Below: density of states near the Fermi level and volume per atom for 12 crystals of four elements, as calculated with r2SCAN+rVV10 in VASP. The column for mean atomic mass came from the chemical formula alone, not from any calculation.

| crystal | structure | mean atomic mass (u) | DOS within 0.2 eV of the Fermi level (states/eV per atom) | volume per atom (Å³) |
|---|---|---|---|---|
| Si4Ge2SnC3 | R3m | 41.2 | 0.2 | 14.83 |
| TaPtTe2S2 | P2/m | 115.9 | 0.6 | 24.37 |
| ScGeSbTe4 | R3m | 107.1 | 0.1 | 30.21 |
| Co2P2Se3S3 | R3 | 51.3 | 0.2 | 18.98 |
| La2MgBiO6 | R-3 | 60.7 | 0.4 | 13.96 |
| ReWTe3S | P3m1 | 130.8 | 0.4 | 23.89 |
| MgSnTeSe | P-6m2 | 87.4 | 0.5 | 35.41 |
| La2AlGa3Ni2 | Amm2 | 78.9 | 0.6 | 19.74 |
| PtWTe2Se2 | Pm | 132.0 | 0.3 | 24.39 |
| Ge2SnPbTe5 | P3m1 | 123.2 | 0.4 | 30.29 |
| TaNb3As2N2 | Cm | 79.7 | 0.2 | 14.24 |
| Hf2TiC2N | P3m1 | 73.8 | 0.2 | 11.41 |

Crystals with a larger volume per atom mostly had a higher mean atomic mass as well. Against this tendency, the mean atomic mass of MgSnTeSe (87.4 u) was lower than that of ReWTe3S (130.8 u), even though MgSnTeSe had the larger volume per atom (35.41 Å³ against 23.89 Å³). The comparison of Si4Ge2SnC3 with Hf2TiC2N likewise gave an exception. With 14.83 Å³, Si4Ge2SnC3 had the larger volume per atom (11.41 Å³ for Hf2TiC2N), but its mean atomic mass (41.2 u) was lower than that of Hf2TiC2N (73.8 u). The volume per atom ranged from 11.41 Å³ for Hf2TiC2N up to 35.41 Å³ for MgSnTeSe.